The density, lattice parameter a and density of states near the Fermi level in this table belong to 6 crystals with the fluorite structure that contain molybdenum and result from calculations with PBE in SIESTA. The column with the mean atomic mass follows from the formula and does not depend on the calculations. The densities here are likely slightly too low, since PBE usually gives volumes slightly above experiment.

```json
[
  {"crystal": "IrMo2", "mean atomic mass (u)": 128, "density (g/cm³)": 11.70, "a (Å)": 6.018, "DOS within 0.2 eV of the Fermi level (states/eV per atom)": 1.010},
  {"crystal": "RhMo2", "mean atomic mass (u)": 98, "density (g/cm³)": 9.11, "a (Å)": 5.989, "DOS within 0.2 eV of the Fermi level (states/eV per atom)": 1.182},
  {"crystal": "CoMo2", "mean atomic mass (u)": 84, "density (g/cm³)": 8.82, "a (Å)": 5.738, "DOS within 0.2 eV of the Fermi level (states/eV per atom)": 1.365},
  {"crystal": "MoH2", "mean atomic mass (u)": 33, "density (g/cm³)": 7.56, "a (Å)": 4.415, "DOS within 0.2 eV of the Fermi level (states/eV per atom)": 0.426},
  {"crystal": "AlMo2", "mean atomic mass (u)": 73, "density (g/cm³)": 6.83, "a (Å)": 5.971, "DOS within 0.2 eV of the Fermi level (states/eV per atom)": 1.305},
  {"crystal": "NiMo2", "mean atomic mass (u)": 84, "density (g/cm³)": 8.76, "a (Å)": 5.749, "DOS within 0.2 eV of the Fermi level (states/eV per atom)": 1.343}
]
```

As the mean atomic mass rises, the lattice parameter a tends to rise too. CoMo2 and AlMo2 go against the tendency. The mean atomic mass of CoMo2 is higher (84 u, compared with 73 u), and still its lattice parameter a is smaller: 5.738 Å compared with 5.971 Å.

The series CoMo2 5.738 Å, RhMo2 5.989 Å, IrMo2 6.018 Å replaces one element by the next one down its group. The lattice parameter a grows at each step. The lattice parameter a ranges from 4.415 Å for MoH2 up to 6.018 Å for IrMo2.